### Density and mean nearest-neighbour distance for crystals that contain nickel: calculated values

Here we have 15 crystals that contain nickel. Their density and mean nearest-neighbour distance were computed with PET-OMat-S, using UPET. The mean atomic mass in the table is not a calculated result: it follows directly from the chemical formula.

| crystal | density (g/cm³) | mean atomic mass (u) | mean nearest-neighbour distance (Å) |
|---|---|---|---|
| Be3Ni (Cu3Au type) | 4.223 | 21 | 2.284 |
| Al4Ni (C2/m) | 3.756 | 33 | 2.546 |
| Al4CoNi (P4/mmm) | 4.120 | 38 | 2.446 |
| Al2NiCu (P-6m2) | 5.621 | 44 | 2.501 |
| MnNi (Amm2) | 8.760 | 57 | 2.468 |
| Co2NiPtB2 (Fmm2) | 11.243 | 66 | 2.165 |
| Na2Ni3Pd3Ge4 (P6/mmm) | 6.947 | 69 | 2.567 |
| Co2NiPd (Pmmm) | 9.701 | 71 | 2.449 |
| Co10NiPd5 (Pm) | 9.883 | 74 | 2.482 |
| MnFeNi5Pt (P4/mmm) | 10.517 | 75 | 2.534 |
| Ni2Cu3Pd4Sn3 (P3m1) | 9.961 | 91 | 2.605 |
| NiRhRu2 (Pmmm) | 11.460 | 91 | 2.555 |
| MnFeNi4Pt2 (Pmm2) | 12.181 | 92 | 2.536 |
| NiCu2Ir2Ru3 (C222) | 13.713 | 109 | 2.632 |
| Ni2Cu3Au4Sn3 (P3m1) | 11.540 | 121 | 2.619 |

Of all entries, NiCu2Ir2Ru3 has the largest mean nearest-neighbour distance, at 2.632 Å, and Co2NiPtB2 the smallest, at 2.165 Å. On the whole, the mean nearest-neighbour distance follows the mean atomic mass: a crystal with a higher mean atomic mass usually has a larger mean nearest-neighbour distance. The tendency does not hold for Co2NiPd and Al4Ni. The mean atomic mass is 71 u for Co2NiPd and 33 u for Al4Ni, while the mean nearest-neighbour distance is 2.449 Å and 2.546 Å respectively, so the mean nearest-neighbour distance of Co2NiPd is smaller.